The table lists the minimum optical phonon frequency and density of 11 crystals that contain silicon. All values were calculated with HSE06 in the unnamed code.

| crystal | structure | min. optical phonon at Γ (cm⁻¹) | density (g/cm³) |
|---|---|---|---|
| TiSiO4 | F-43m | 33 | 1.908 |
| SiGeO4 | F-43m | -120 | 2.440 |
| SnSiO4 | F-43m | -111 | 2.639 |
| HfSiO4 | F-43m | 54 | 3.264 |
| SiPbO4 | F-43m | -146 | 3.484 |
| SiGe | P6_3mc | 68 | 3.914 |
| ZrSiC2 | P-4m2 | 240 | 4.505 |
| SrSiO3 | cubic perovskite | 250 | 5.595 |
| BaPtSi3 | I4mm | 120 | 7.115 |
| HfSiC2 | P-4m2 | 228 | 7.326 |
| SiPbO3 | cubic perovskite | 125 | 9.284 |

In the table, the density ranges from 1.908 g/cm³ for TiSiO4 to 9.284 g/cm³ for SiPbO3. So SiPbO3 has the highest density and TiSiO4 the lowest density. There is a trend in the table. Crystals with a higher density tend to have a higher minimum optical phonon frequency. An exception is SiPbO4. Its density is higher than that of TiSiO4, at 3.484 g/cm³ against 1.908 g/cm³. Its minimum optical phonon frequency is lower, though, at -146 cm⁻¹ against 33 cm⁻¹.

We write imaginary phonon frequencies as negative numbers in the table. Such a frequency means that the structure is not stable in this form.